We ran r2SCAN calculations in the unnamed code for 6 crystals with the chalcopyrite structure, and the table gives their volume per atom and c/a ratio.

```
crystal,volume per atom (Å³),c/a
CuInS2,21.21,2.016
ZnSnP2,22.61,2.004
ZnGeP2,19.90,1.970
GaCuSe2,21.81,1.979
CdGeAs2,25.26,1.889
ZnSiP2,18.92,1.946
```

- Knowing the volume per atom of a crystal in this table tells little about its c/a ratio.
- Replacing one element by its heavier group neighbours, as in ZnSiP2 1.946, ZnGeP2 1.970, ZnSnP2 2.004, increases the c/a ratio each time.
- For the c/a ratio, the two ends of the table are CdGeAs2 at 1.889 and CuInS2 at 2.016.